Using PBEsol as implemented in Quantum ESPRESSO, we obtain the Fermi velocity, longitudinal speed of sound, density of states near the Fermi level and Young's modulus of 6 crystals of three elements, shown in the table.

\begin{tabular}{lrrrr}
\hline
crystal & mean Fermi velocity (×10⁵ m/s) & longitudinal speed of sound (km/s) & DOS within 0.2 eV of the Fermi level (states/eV per atom) & Young's modulus (GPa) \\
\hline
In2AsN (P-4m2) & 2.9 & 4.3 & 0.160 & 69.7 \\
LiIn2Ru (Heusler) & 6.5 & 4.5 & 0.493 & 122.1 \\
TaNbNi2 (P4/mmm) & 3.9 & 5.0 & 0.967 & 148.7 \\
TaInNi2 (Heusler) & 3.6 & 4.8 & 0.569 & 164.4 \\
HfGeN2 (P4/mmm) & 7.2 & 5.6 & 0.360 & 224.2 \\
NbRhIr2 (P4/mmm) & 6.1 & 6.0 & 0.420 & 502.8 \\
\hline
\end{tabular}

The Young's modulus ranges from 69.7 GPa for In2AsN to 502.8 GPa for NbRhIr2. A higher Young's modulus largely goes together with a higher longitudinal speed of sound, though not for every pair of crystals. The tendency does not hold for TaInNi2 and TaNbNi2. With a Young's modulus of 164.4 GPa, TaInNi2 exceeds TaNbNi2 (148.7 GPa) in this respect, but its longitudinal speed of sound of 4.8 km/s is lower than that of TaNbNi2, which is 5.0 km/s. For the 3 crystals that contain indium, we find a mean Young's modulus of 118.7 GPa. The remaining crystals average 291.9 GPa.